# Outward shift of the neighbours, defect formation energy and maximum shift of a host atom across a set of nitrogen vacancies

In MACE, with MACE-MPA-0+D3(BJ), the outward shift of the neighbours, defect formation energy and maximum shift of a host atom were calculated for 7 nitrogen vacancies, and the table reports the results.

| crystal | crystal structure | defect | mean outward shift of neighbours (Å) | defect formation energy (eV) | max. shift of a host atom (Å) |
|---|---|---|---|---|---|
| Ge2SiN4 | R3m | N vacancy (site 3 of 4), cell of 27 atoms | -0.021 | 3.96 | 0.045 |
| BN | – | N vacancy, sheet, cell of 31 atoms | -0.085 | 6.19 | 0.085 |
| AlN | wurtzite | N vacancy, −0.5% biaxial strain in the (0001) plane, cell of 35 atoms | -0.083 | 5.63 | 0.091 |
| GaIn3N4 | P3m1 | N vacancy (site 2 of 4), cell of 31 atoms | -0.142 | 1.24 | 0.147 |
| SiGe5N8 | I-4 | N vacancy (next to 2 Ge and 1 Si), cell of 27 atoms | -0.049 | 2.76 | 0.157 |
| ZrHf2N4 | Cmcm | N vacancy (next to 3 Hf and 2 Zr), cell of 41 atoms | 0.161 | 2.34 | 0.192 |
| AlGaIn6N8 | P3m1 | N vacancy (site 3 of 4), cell of 31 atoms | -0.060 | 2.13 | 0.221 |

The highest defect formation energy in the table belongs to the N vacancy in BN (6.19 eV), the lowest to the N vacancy in GaIn3N4 (1.24 eV). Where the defect formation energy is higher, the maximum shift of a host atom is usually smaller. The tendency does not hold for the N vacancy in ZrHf2N4 and the N vacancy in GaIn3N4. Of the two, the N vacancy in ZrHf2N4 has the higher defect formation energy (2.34 eV against 1.24 eV), while its maximum shift of a host atom is larger: 0.192 Å against 0.147 Å. All defects are taken as neutral, with energies referred to atoms exchanged with the pure elements.